For 10 point defects in crystals that contain sulfur, we calculated the defect formation energy and maximum gap near the Fermi level with PBE, using VASP 6.6.1, and the results are collected in the table below.

```
crystal     crystal structure                                                                     defect  defect formation energy (eV)  max. gap near the Fermi level (eV)
PtSn2Se3S3                  –                           S vacancy (site 1 of 3), sheet, cell of 26 atoms                         1.616                                 0.3
GaInS3                    R32                                          Li interstitial, cell of 31 atoms                        −1.148                                 0.3
Zn3TeSeS                 P3m1                                Zn vacancy (next to 4 Te), cell of 35 atoms                         1.421                                 0.3
Sb4Te3S3                    –                           S vacancy (3-fold site), sheet, cell of 19 atoms                         1.011                                 0.3
AgBiS2                   R-3m                                        Bi-on-Ag antisite, cell of 28 atoms                         1.166                                 0.6
WMoS4                       –                                        Mo vacancy, sheet, cell of 35 atoms                         6.836                                 0.7
CdS                     I-4m2  S interstitial, −0.5% biaxial strain in the (001) plane, cell of 33 atoms                         1.607                                 0.7
Zn2Cd4SeS5                 Cm                                  S vacancy (site 3 of 5), cell of 23 atoms                         2.350                                 1.4
La4MgS6O               P6_3mc                                  S vacancy (3-fold site), cell of 23 atoms                         3.991                                 1.8
CsLiSO4                  P6_3                                  O vacancy (5-fold site), cell of 27 atoms                         3.071                                 3.8
```

Crystals with a higher defect formation energy tend to have a larger maximum gap near the Fermi level as well. An exception is the S vacancy in PtSn2Se3S3: its defect formation energy is higher than that of the Bi-on-Ag antisite in AgBiS2 (1.616 eV against 1.166 eV), yet its maximum gap near the Fermi level is smaller (0.3 eV against 0.6 eV). All defects considered are neutral, with energies given for atoms exchanged with the pure elements.